Below are the elastic constant C11 and maximum zone-centre phonon frequency without LO shift of 10 crystals of space group P-43m. These were computed, not measured. We used PET-OMAD-S as run in UPET.

<table>
<tr><th>crystal</th><th>C11 (GPa)</th><th>max. phonon at Γ, no LO shift (cm⁻¹)</th></tr>
<tr><td>Ge3C5</td><td>414.75</td><td>850</td></tr>
<tr><td>HfW3C4</td><td>301.34</td><td>714</td></tr>
<tr><td>Mg4SnN4</td><td>227.42</td><td>610</td></tr>
<tr><td>Zn3Cu3P4</td><td>130.69</td><td>354</td></tr>
<tr><td>Al3InAs4</td><td>90.80</td><td>351</td></tr>
<tr><td>Zn4TeSe3</td><td>80.38</td><td>203</td></tr>
<tr><td>NbAu3Se4</td><td>68.95</td><td>267</td></tr>
<tr><td>Li3VTe4</td><td>16.61</td><td>371</td></tr>
<tr><td>Na3VTe4</td><td>13.50</td><td>312</td></tr>
<tr><td>Na3LiI4</td><td>12.89</td><td>261</td></tr>
</table>

Of all the crystals, Ge3C5 reached the highest maximum zone-centre phonon frequency without LO shift: 850 cm⁻¹. Zn4TeSe3 had the lowest maximum zone-centre phonon frequency without LO shift: 203 cm⁻¹. Maximum zone-centre phonon frequency without LO shift and elastic constant C11 tended to rise together. A higher maximum zone-centre phonon frequency without LO shift usually came with a higher elastic constant C11.

Compare Na3VTe4 with Zn4TeSe3. The maximum zone-centre phonon frequency without LO shift of Na3VTe4 was 312 cm⁻¹, that of Zn4TeSe3 was 203 cm⁻¹. The elastic constant C11 came to 13.50 GPa and 80.38 GPa. So the elastic constant C11 of Na3VTe4 was lower, against the tendency. Li3VTe4 and Al3InAs4 also broke the trend. The maximum zone-centre phonon frequency without LO shift of Li3VTe4 was 371 cm⁻¹, and that of Al3InAs4 was 351 cm⁻¹. So Li3VTe4 had the higher maximum zone-centre phonon frequency without LO shift. Even so, its elastic constant C11 of 16.61 GPa was lower than the 90.80 GPa of Al3InAs4. The 3 crystals that contain tellurium had a mean maximum zone-centre phonon frequency without LO shift of 295 cm⁻¹. The others averaged 487 cm⁻¹.